Here we look at 8 crystals that contain tin. Their heat capacity at 300 K, minimum optical phonon frequency and elastic constant C13, given in the table, come from calculations with PET-OMAD-S carried out in UPET.

```
crystal     structure  isobaric heat capacity at 300 K (J/(K·mol of atoms))  min. optical phonon at Γ (cm⁻¹)  C13 (GPa)
ZnSnSb2         I-42d                                                 24.11                             39.9       35.3
Ge2SnPb         P-4m2                                                 24.03                             20.8       35.8
Cu2ZnSnSe4      I-42m                                                 23.98                             59.1       53.7
Si7Sn             R3m                                                 20.85                             49.3       44.0
BeSnSb2         I-42d                                                 22.58                             55.9       38.9
Si5Sn            P3m1                                                 21.05                             57.9       42.7
Si2Sn            P3m1                                                 21.85                             45.1       36.0
SnPb2Se3        P-3m1                                                 25.72                             41.6       40.4
```

As a rule, though not without exceptions, a higher minimum optical phonon frequency goes together with a higher elastic constant C13 in this table. One exception is ZnSnSb2 compared with Ge2SnPb. Its minimum optical phonon frequency of 39.9 cm⁻¹ exceeds the 20.8 cm⁻¹ of Ge2SnPb, while its elastic constant C13 of 35.3 GPa is lower than the 35.8 GPa of Ge2SnPb. The minimum optical phonon frequency is highest for Cu2ZnSnSe4, at 59.1 cm⁻¹, and lowest for Ge2SnPb, at 20.8 cm⁻¹.